Calculations with PBEsol, run in VASP, provide the work function and density of states near the Fermi level of the 14 films that contain thallium listed below.

```
crystal            crystal structure                     film  work function (eV)  DOS within 0.2 eV of the Fermi level (states/eV per atom)
Tl2NiSnTe4(100)                I-42m                   12.5 Å                 4.8                                                       0.78
Ta2AlGa4Tl(100)                    –   8 Å, Tl at the surface                 4.4                                                       0.57
TlFeNiS2(100)                  I-4m2                    5.5 Å                 4.4                                                       0.53
TlNi2TeS(101)                      –   7 Å, Te at the surface                 4.4                                                       1.01
In5TlTe3(110)                      –  12 Å, Tl at the surface                 4.1                                                       0.37
Hf2TlCd(110)                       –   9 Å, Tl at the surface                 4.0                                                       0.92
BaTl2(10-10)                P6_3/mmc                    9.1 Å                 3.9                                                       1.06
Hf2In4Tl(100)                      –  10 Å, Tl at the surface                 3.8                                                       0.74
Tl2Au(101)                    I4/mcm                    6.7 Å                 3.8                                                       0.47
Na2AlTlSi2(100)                    –   8 Å, Tl at the surface                 3.7                                                       0.40
Al3GaTl(001)                       –  12 Å, Tl at the surface                 3.7                                                       0.37
LaTl3(111)                Cu3Au type                    8.3 Å                 3.6                                                       1.00
Y3Mg3AlTl2(10-10)                  –  13 Å, Al at the surface                 3.3                                                       0.75
NaTl(001)                          –   8 Å, Na at the surface                 3.0                                                       0.67
```

Within this set, the work function does not follow the density of states near the Fermi level in any recognizable way. The 4 crystals that contain aluminium have a mean density of states near the Fermi level of 0.52 states/eV per atom, compared with 0.76 states/eV per atom for the others.